Crystals that contain fluorine: maximum atomic spin moment and band gap

For 8 crystals that contain fluorine, the table gives the maximum atomic spin moment and band gap that r2SCAN calculations in Quantum ESPRESSO 7.5 yield. PBEsol provides the relaxed crystal structures that these calculations start from. The mean atomic mass in the table follows from the formula rather than from the calculations.

| crystal | max. spin moment of an atom (μB) | band gap (eV) | mean atomic mass (u) |
|---|---|---|---|
| Na2MnF6 (Fm-3m) | 2.506 | 3.28 | 23.88 |
| Cs2NaCoF6 (Fm-3m) | 3.123 | 0.00 | 46.17 |
| CsRbMnHgF6 (P4/nmm) | 2.617 | 1.24 | 58.79 |
| Li2MnO2F (Cc) | 3.335 | 0.42 | 19.97 |
| Rb2MnF6 (Fm-3m) | 2.520 | 3.45 | 37.76 |
| Na2CrNiF7 (Imma) | 2.410 | 2.87 | 26.33 |
| CsRbMnHgF6 (F-43m) | 2.648 | 1.03 | 58.79 |
| CoF2 (rutile) | 2.620 | 1.36 | 32.31 |

The maximum atomic spin moment and the band gap tend to move in opposite directions: a larger maximum atomic spin moment usually comes with a smaller band gap. Compare Rb2MnF6 with Na2CrNiF7: the maximum atomic spin moment is 2.520 μB for Rb2MnF6 and 2.410 μB for Na2CrNiF7, while the band gap is 3.45 eV and 2.87 eV. So the crystal with the larger maximum atomic spin moment here has the larger band gap. Of all entries, Li2MnO2F has the largest maximum atomic spin moment, at 3.335 μB, and Na2CrNiF7 the smallest maximum atomic spin moment, at 2.410 μB.